### Bulk modulus and elastic constant C33 of crystals that contain arsenic

For 11 crystals that contain arsenic, the table gives the bulk modulus and elastic constant C33 as calculated with LDA in CP2K 2026.2.

\begin{tabular}{lrrr}
\hline
crystal & structure & bulk modulus (GPa) & C33 (GPa) \\
\hline
B2AsN & P3m1 & 201.5 & 604.8 \\
AlBAs2 & R3m & 93.1 & 237.7 \\
Al5As2P3 & I-4m2 & 82.8 & 124.2 \\
Al2AsP & R3m & 81.2 & 160.9 \\
In3AsP2 & P3m1 & 66.6 & 123.6 \\
AlGa2SbAs2 & P3m1 & 65.9 & 133.2 \\
Ga3SbAs2 & P3m1 & 65.7 & 135.2 \\
BAs & P-6m2 & 61.7 & 21.1 \\
GaInSbAs & P3m1 & 57.3 & 121.5 \\
SbAsTeSe2 & R3m & 51.5 & 63.7 \\
TiAsCl & P3m1 & 39.5 & 51.3 \\
\hline
\end{tabular}

B2AsN tops the table in bulk modulus with 201.5 GPa, while TiAsCl is at the bottom with 39.5 GPa. Crystals with a higher bulk modulus mostly have a higher elastic constant C33 as well. Not all crystals follow this. Al5As2P3 has a higher bulk modulus than Ga3SbAs2 (82.8 GPa against 65.7 GPa) but a lower elastic constant C33 (124.2 GPa against 135.2 GPa). BAs and SbAsTeSe2 are another exception: BAs has the higher bulk modulus (61.7 GPa against 51.5 GPa), but its elastic constant C33 is lower (21.1 GPa against 63.7 GPa). The bulk modulus averages 118.8 GPa among the 3 crystals that contain boron and 63.8 GPa among the rest. Calculations of this kind do not show whether all of these crystals can be made, and some exist only on paper.